For 19 crystals of space group P-3m1 that contain sulfur, the table gives the elastic constant C11 and shear modulus as PBE+D3(BJ) calculations in the unnamed code yield them. The mean atomic mass in the table follows from the formula and not from the calculations.

```
crystal      mean atomic mass (u)  C11 (GPa)  shear modulus (GPa)
In2SeS                         85         67                   15
Ga2SeS                         63        101                   20
Al2SeS                         41        101                   20
ZrSn3S8                        59        116                   22
Zr2Se3S                        75        118                   17
ZrSeS                          67        119                   26
HfSeS                          97        127                   27
VSnS4                          50        133                   25
Ge3Se2S4                       56        135                   23
ZrTiS4                         45        142                   31
Zr3Hf4TiS16                    65        144                   29
HfTiS4                         59        147                   31
ZrPtSe2S2                      85        147                   33
ZrHf4Ti3S16                    61        147                   30
ZrWS4                          67        171                   25
Pt2SnS6                        78        183                   33
MoSeS                          69        207                   43
W2Se3S                        106        214                   46
TaWS4                          82        223                   38
```

W2Se3S has the highest shear modulus in the table, 46 GPa, and In2SeS the lowest, 15 GPa. As a rule, the crystals with the higher shear modulus also show the higher elastic constant C11.

ZrTiS4 and ZrWS4 run against this trend: ZrTiS4 has the higher shear modulus (31 GPa against 25 GPa), yet its elastic constant C11 is lower, 142 GPa against 171 GPa. We also find the reverse behaviour for ZrSeS and Ge3Se2S4: the shear modulus of ZrSeS (26 GPa) is higher than that of Ge3Se2S4 (23 GPa), but the elastic constant C11 of ZrSeS (119 GPa) is lower than that of Ge3Se2S4 (135 GPa). A mean shear modulus of 36 GPa characterizes the 3 crystals that contain tungsten, while the remaining crystals average 27 GPa.